Results for crystals of space group Pa-3: formation energy and volume per atom

For 13 crystals of space group Pa-3, the formation energy and volume per atom were computed at the PBEsol level with VASP. The table gives the results.

```
crystal  formation energy (eV/atom)  volume per atom (Å³)
OsS2                        -0.5070                  14.7
CdTe2                       -0.1795                  30.1
SnP2                        -0.0345                  20.8
RuSe2                       -0.4868                  17.3
PtP2                        -0.7838                  15.4
GaSb                        -0.0384                  26.0
NiAs2                       -0.2915                  15.5
NiS2                        -0.3751                  14.0
RuO2                        -1.1113                   9.3
PtAs2                       -0.5501                  17.8
SiN2                        -0.7822                   7.3
SiP2                        -0.2125                  15.4
CuS2                        -0.1949                  15.5
```

The formation energy is highest for SnP2 at -0.0345 eV/atom and lowest for RuO2 at -1.1113 eV/atom. As the volume per atom grows, the formation energy tends to grow with it, though not in every case. Compare PtAs2 and SiP2: the volume per atom is 17.8 Å³ for PtAs2 and 15.4 Å³ for SiP2, while the formation energy is -0.5501 eV/atom and -0.2125 eV/atom. Against the tendency, the formation energy of PtAs2 is lower.